**Mean nearest-neighbour distance, band gap and formation energy of crystals that contain cadmium**

Listed below are 18 crystals that contain cadmium together with their mean nearest-neighbour distance, band gap and formation energy. All values were obtained from r2SCAN calculations performed in VASP.

\begin{tabular}{lrrrr}
\hline
crystal & structure & mean nearest-neighbour distance (Å) & band gap (eV) & formation energy (eV/atom) \\
\hline
CdSi2SnO7 & C2 & 1.716 & 3.54 & -2.4353 \\
ZnCdSi4O10 & Amm2 & 1.737 & 3.33 & -2.4190 \\
Mg2ZnCd2O5 & Cm & 2.014 & 1.31 & -1.9512 \\
ZnCdO2 & Pmc2\_1 & 2.028 & 0.45 & -1.4106 \\
CdZnS2 & F-43m & 2.402 & 1.87 & -0.8531 \\
Zn2Cd4Se5S & P3m1 & 2.530 & 1.16 & -0.7659 \\
MgCd2Te3 & P3m1 & 2.818 & 1.58 & -0.7271 \\
GaInCdSe4 & P222 & 2.490 & 1.33 & -0.7269 \\
Cd7HgSe8 & P3m1 & 2.660 & 0.63 & -0.6869 \\
Cd4Te2SeS & P4/mmm & 2.924 & 0.00 & -0.4658 \\
Cd2SnPb2Te5 & R3m & 3.141 & 0.00 & -0.4146 \\
CdCu2SnTeSe3 & Aem2 & 2.496 & 0.00 & -0.3976 \\
CdPbTe2 & I4/mcm & 3.030 & 0.47 & -0.3889 \\
InCdBiTe & R3m & 2.881 & 0.00 & -0.2994 \\
ZnCdSnPbAs4 & I-4 & 2.551 & 0.00 & -0.1588 \\
Cd2Ge2AsP3 & C2 & 2.405 & 0.93 & -0.1565 \\
Cd3Ag2Sn & C2/m & 2.988 & 0.00 & 0.0518 \\
CdSnPb & Fmmm & 3.115 & 0.00 & 0.1134 \\
\hline
\end{tabular}

In general, a larger mean nearest-neighbour distance is accompanied by a higher formation energy, with some exceptions. MgCd2Te3 and Cd2Ge2AsP3 run against the tendency: with a mean nearest-neighbour distance of 2.818 Å against 2.405 Å, MgCd2Te3 has the larger mean nearest-neighbour distance, whereas its formation energy, -0.7271 eV/atom against -0.1565 eV/atom, is lower. Cd4Te2SeS and ZnCdSnPbAs4 also do not follow the tendency. The mean nearest-neighbour distance of Cd4Te2SeS is 2.924 Å and that of ZnCdSnPbAs4 is 2.551 Å, so Cd4Te2SeS has the larger mean nearest-neighbour distance. Its formation energy, however, is -0.4658 eV/atom, which is lower than the -0.1588 eV/atom of ZnCdSnPbAs4. Calculations of this kind do not show whether all of these crystals can be made. Some of them exist only on paper.